# Table of surface energy and work function for films that contain nitrogen

The following data cover 10 films that contain nitrogen. For each, the table gives the surface energy and work function, calculated with PBEsol in Quantum ESPRESSO.

| crystal | crystal structure | film | surface energy (J/m²) | work function (eV) |
|---|---|---|---|---|
| TaNbN2(100) | Imm2 | 4.3 Å | 3.8 | 4.86 |
| Ta2W2CN3(100) | Imm2 | 5.8 Å | 3.2 | 4.58 |
| TiMoN(11-20) | P3m1 | 7.5 Å | 2.9 | 3.55 |
| Ti3Cr2N5(100) | C2/m | 16.7 Å | 2.5 | 4.82 |
| Sc3In2N5(100) | C2/m | 4.6 Å | 2.4 | 5.18 |
| HfTiN(100) | Cmmm | 13.9 Å | 2.3 | 3.64 |
| ZrHfCN(110) | P4/mmm | 9.2 Å | 1.6 | 3.13 |
| ZrCrN2(110) | P4/mmm | 4.4 Å | 1.3 | 2.76 |
| ScCu2IN2(11-20) | P-6m2 | 9.7 Å | 0.5 | 4.38 |
| Ba2N(11-20) | R-3m | 5.9 Å | 0.4 | 2.15 |

As a rule, crystals with a higher surface energy also have a larger work function, though the tendency is not strict. Ta2W2CN3(100) and Sc3In2N5(100) show an exception. The surface energy is higher for Ta2W2CN3(100) (3.2 J/m², against 2.4 J/m² for Sc3In2N5(100)), yet the work function of Ta2W2CN3(100) is smaller: 4.58 eV against 5.18 eV. The largest work function in the table belongs to Sc3In2N5(100) (5.18 eV). The smallest work function belongs to Ba2N(11-20) (2.15 eV).